For 8 point defects in crystals that contain aluminium we now have maximum atomic spin moment and maximum gap near the Fermi level, calculated at the SCAN level in VASP. They are all in the table. All geometries had been relaxed with r2SCAN before this step.

| crystal | crystal structure | defect | max. spin moment of an atom (μB) | max. gap near the Fermi level (eV) |
|---|---|---|---|---|
| AlGaS3 | Cm | Al vacancy (4-fold site), cell of 29 atoms | 0.39 | 0.82 |
| Al5AsP4 | Imm2 | Al vacancy (next to 1 As and 3 P), cell of 29 atoms | 0.31 | 0.82 |
| ScAlN2 | R3m | Al vacancy, cell of 27 atoms | 0.56 | 1.78 |
| Al2CdS4 | I-4 | Ge-doped, cell of 35 atoms | 0.20 | 1.88 |
| ScAl2N3 | Cm | 8.33% C | 0.32 | 2.20 |
| AlN | wurtzite | Mg-doped, cell of 36 atoms | 0.22 | 4.57 |
| Al2SiO5 | P-1 | Zn-doped, cell of 32 atoms | 0.33 | 5.79 |
| Al2O3 | R-3c | Al vacancy, cell of 39 atoms | 0.54 | 6.12 |

In this table, maximum atomic spin moment and maximum gap near the Fermi level don't show any clear relation.